## Fermi velocities across a set of crystals that contain germanium

We calculated the Fermi velocities of 14 crystals that contain germanium with rev-vdW-DF2, running the calculations in CP2K 2026.2. The table gathers the results. One column needs no calculation at all: the mean atomic mass comes straight from the formula.

| crystal | mean atomic mass (u) | mean Fermi velocity (×10⁵ m/s) |
|---|---|---|
| NbGe (zinc blende) | 82.8 | 3.0 |
| GePb (wurtzite) | 139.9 | 4.1 |
| MoSiGe (I4mm) | 65.6 | 4.2 |
| HfTiGe2 (Amm2) | 92.9 | 4.3 |
| BaAlGe (P-6m2) | 79.0 | 4.6 |
| WGe2 (I4/mmm) | 109.7 | 4.6 |
| WSiGe (I4mm) | 94.9 | 4.6 |
| Ni2SiGe (Heusler) | 54.5 | 6.2 |
| LiPd2Ge (Heusler) | 73.1 | 6.9 |
| PtGe2 (fluorite) | 113.4 | 7.4 |
| TaGe2 (I4/mmm) | 108.7 | 7.7 |
| SnGeSiC (Pmm2) | 57.9 | 7.8 |
| SnGeSiC (R3m) | 57.9 | 8.0 |
| Ta2SiGe (Pmmm) | 115.7 | 8.0 |

A close match in mean atomic mass does not mean a close match in Fermi velocity. With 109.7 u and 108.7 u, WGe2 and TaGe2 are nearly equal in mean atomic mass, yet their Fermi velocity is 4.6 ×10⁵ m/s and 7.7 ×10⁵ m/s. The mean atomic mass and the Fermi velocity do not follow each other in any clear way across these crystals.